## Computed band gaps for crystals that contain fluorine

For 12 crystals that contain fluorine, band gaps were calculated with HSE06, using Quantum ESPRESSO. The results are tabulated below. All structures were relaxed with PBE before these calculations. Mean atomic mass follows directly from composition and needs no calculation.

```
crystal          structure  band gap (eV)  mean atomic mass (u)
NaF              rock salt            8.2                    21
K2MgZnF6             Fm-3m            7.9                    28
BaF2              fluorite            8.5                    58
PH4F                P6_3mc            6.9                     9
KMgF3     cubic perovskite            9.1                    24
CaF2              fluorite            9.2                    26
YF3              ReO3 type            9.2                    36
H4NF                P6_3mc            7.8                     6
SrF2              fluorite            8.9                    42
LiF              rock salt           11.1                    13
CdF2              fluorite            4.8                    50
MgF2              fluorite            8.4                    21
```

LiF has the largest band gap, 11.1 eV. CdF2 has the smallest, 4.8 eV. No clear link between mean atomic mass and band gap appears in these data. Down the group, band gap does not change in one direction: MgF2 8.4 eV, CaF2 9.2 eV, SrF2 8.9 eV, BaF2 8.5 eV.